Table of Drude plasma energy, electron–phonon coupling constant and shear modulus, crystals of space group P2/m

The table lists Drude plasma energy, electron–phonon coupling constant and shear modulus for 8 crystals of space group P2/m. All values were calculated with PBEsol in the unnamed code.

```
crystal  Drude plasma energy (eV)  electron–phonon coupling λ  shear modulus (GPa)
WMo3                          8.3                       0.380                135.1
TaWMo2                        7.0                       0.195                123.0
NbWMo2                        7.4                       0.237                117.7
NbMo3                         7.7                       0.273                110.3
TiMo3                         6.6                       0.443                 89.7
TiTaMo2                       6.9                       0.807                 62.7
Al5Co                         5.2                       0.300                 61.7
TiNbMo2                       6.7                       0.773                 57.3
```

A higher Drude plasma energy mostly goes with a higher shear modulus. NbMo3 does not follow this. Its Drude plasma energy is higher than that of TaWMo2, 7.7 eV against 7.0 eV. Yet its shear modulus is lower: 110.3 GPa against 123.0 GPa. The Drude plasma energy is almost equal for TiMo3 (6.6 eV) and TiNbMo2 (6.7 eV). The shear modulus is not: 89.7 GPa for TiMo3, 57.3 GPa for TiNbMo2.